## Calculated Debye temperature and minimum optical phonon frequency of crystals of three elements

Below are 8 crystals of three elements with their Debye temperature and minimum optical phonon frequency, calculated with PBEsol using the unnamed code.

\begin{tabular}{lrr}
\hline
crystal & elastic Debye temperature (K) & min. optical phonon at Γ (cm⁻¹) \\
\hline
Al5RuW2 (P4/mmm) & 407.29 & 55 \\
FeCo8Ni3 (P-31m) & 525.78 & 111 \\
VMoC2 (R3m) & 414.03 & 120 \\
TaAl2Ru (I-4m2) & 356.45 & 124 \\
Ir3WO8 (Immm) & 419.25 & 126 \\
TiAl6W (Cmmm) & 586.64 & 146 \\
NbCo2Rh (P4/mmm) & 540.92 & 159 \\
Mg4NiO5 (C2/m) & 825.68 & 195 \\
\hline
\end{tabular}

Ordering the crystals by rising Debye temperature puts them roughly in order of rising minimum optical phonon frequency too. Compare FeCo8Ni3 and TaAl2Ru. The Debye temperature is 525.78 K for FeCo8Ni3 and 356.45 K for TaAl2Ru, so FeCo8Ni3 has the higher Debye temperature. Still, its minimum optical phonon frequency of 111 cm⁻¹ is lower than the 124 cm⁻¹ of TaAl2Ru.

By minimum optical phonon frequency, Mg4NiO5 comes out on top with 195 cm⁻¹ and Al5RuW2 at the bottom with 55 cm⁻¹. Al5RuW2 and VMoC2 have nearly the same Debye temperature (407.29 K and 414.03 K) but clearly different minimum optical phonon frequency (55 cm⁻¹ and 120 cm⁻¹).